We calculate density and volume per atom for 13 crystals that contain niobium with PBE, using VASP, and list them below. The mean atomic mass is not a calculated result. It follows from the formula. With PBE, calculated volumes are usually a little too large, which makes the densities a little too low.

```
crystal                     density (g/cm³)  mean atomic mass (u)  volume per atom (Å³)
K2NbO3 (P-6m2)                         3.26                    37                 18.58
Nb2Te (P4/mmm)                         7.99                   104                 21.70
Nb3B5 (P-43m)                          5.05                    42                 13.67
Nb2B (antifluorite)                    7.30                    66                 14.90
Nb2Br (Fddd)                           7.42                    89                 19.82
SrNb (R-3m)                            5.69                    90                 26.33
NbAuOs3 (cubic perovskite)            13.56                   172                 21.08
NbC2 (C2/c)                            4.63                    39                 13.98
ScNb2O3 (P6/mmm)                       6.17                    46                 12.50
Y3NbN4 (P6mm)                          3.20                    52                 26.95
NbSb (zinc blende)                     5.72                   107                 31.15
LiNbO3 (R3c)                           4.52                    30                 10.86
NbC4 (Pm-3m)                           3.23                    28                 14.48
```

The density ranges from 3.20 g/cm³ for Y3NbN4 to 13.56 g/cm³ for NbAuOs3. Sorting by density roughly sorts by mean atomic mass too: the higher the density, the higher the mean atomic mass, on the whole. Exceptions exist, among them Nb2Br and NbSb. The density of Nb2Br is higher (7.42 g/cm³ versus 5.72 g/cm³), while its mean atomic mass is lower (89 u versus 107 u). The volume per atom explains why NbSb is less dense than Nb2Br despite its heavier atoms. It reaches 31.15 Å³ for NbSb and only 19.82 Å³ for Nb2Br. Density is mean atomic mass divided by this volume, so the volume difference decides the result.